Crystals that contain oxygen: volume per atom, band gap and maximum zone-centre phonon frequency without LO shift

The table lists the calculated volume per atom, band gap and maximum zone-centre phonon frequency without LO shift of 9 crystals that contain oxygen, obtained with PBE in the unnamed plane-wave code.

| crystal | volume per atom (Å³) | band gap (eV) | max. phonon at Γ, no LO shift (cm⁻¹) |
|---|---|---|---|
| ZrRuPb2O6 (P4/mmm) | 13.7 | 0.00 | 695.73 |
| Ba2ZrNbO6 (P4/mmm) | 14.6 | 0.00 | 620.65 |
| NbSn2BiO6 (P4/mmm) | 15.4 | 0.00 | 679.56 |
| Cd2CuSnO4 (P4mm) | 14.9 | 0.00 | 521.19 |
| LiInO (P4/mmm) | 13.8 | 0.00 | 360.31 |
| KTi2AlO6 (P4/mmm) | 11.5 | 1.04 | 902.24 |
| LiGaO2 (P6_3/mmc) | 11.1 | 2.68 | 924.73 |
| LuScO3 (I4/mcm) | 12.4 | 2.72 | 815.69 |
| LaNbO4 (I4_1/a) | 14.4 | 4.15 | 782.86 |

The largest volume per atom, 15.4 Å³, belongs to NbSn2BiO6, the smallest, 11.1 Å³, to LiGaO2. Maximum zone-centre phonon frequency without LO shift and volume per atom tend to move in opposite directions, a higher maximum zone-centre phonon frequency without LO shift mostly going with a smaller volume per atom.

Although the maximum zone-centre phonon frequency without LO shift of NbSn2BiO6 is higher than that of LiInO (679.56 cm⁻¹ against 360.31 cm⁻¹), its volume per atom is larger (15.4 Å³ against 13.8 Å³). Averaged over the 3 crystals that contain niobium, the volume per atom is 14.8 Å³, compared with 12.9 Å³ for the rest. As a rule, PBE slightly overestimates volumes and thus slightly underestimates densities.